## Distance to the site's neighbours, density of states near the Fermi level and change in volume per atom of point defects in crystals that contain aluminium: calculated values

For 9 point defects in crystals that contain aluminium, the distance to the site's neighbours, density of states near the Fermi level and change in volume per atom were calculated with HSEsol using the unnamed code, and the values are given below.

```
crystal     crystal structure                      defect  mean distance to neighbours (Å)  DOS within 0.4 eV of the Fermi level (states/eV per atom)  change in volume (%)
Al2WMo5                 P-4m2  Mn-doped, cell of 32 atoms                           2.8139                                                       0.38                 -1.12
AlRu                CsCl type  Cr-doped, cell of 32 atoms                           2.5083                                                       0.52                 -0.41
TiAl3              Cu3Au type  Ge-doped, cell of 32 atoms                           2.7788                                                       0.44                 -0.10
Nb2AlMo2C3           P6_3/mmc                     6.25% W                           2.0604                                                       0.35                  0.01
AlPt3                  P4/mbm                      25% Zn                           2.6721                                                       0.44                  0.03
Ti2AlC               P6_3/mmc                    5.56% Sn                           2.9851                                                       0.27                  0.31
NbAl3                  I4/mmm  Cd-doped, cell of 36 atoms                           2.8393                                                       0.18                  0.96
AlPt                    P2_13                    12.5% Mn                           2.7150                                                       0.16                  1.71
AlCo2Si2                P-3m1  Pt-doped, cell of 30 atoms                           2.5351                                                       0.20                  2.39
```

The lowest density of states near the Fermi level was calculated for AlPt with 12.5% Mn and the highest for Cr-doped AlRu, with values of 0.16 states/eV per atom and 0.52 states/eV per atom respectively. Crystals with a larger change in volume per atom tend to have a lower density of states near the Fermi level. An exception is found in Ge-doped TiAl3 and Mn-doped Al2WMo5: the change in volume per atom of Ge-doped TiAl3 is larger (-0.10 % against -1.12 %), yet its density of states near the Fermi level is higher (0.44 states/eV per atom against 0.38 states/eV per atom).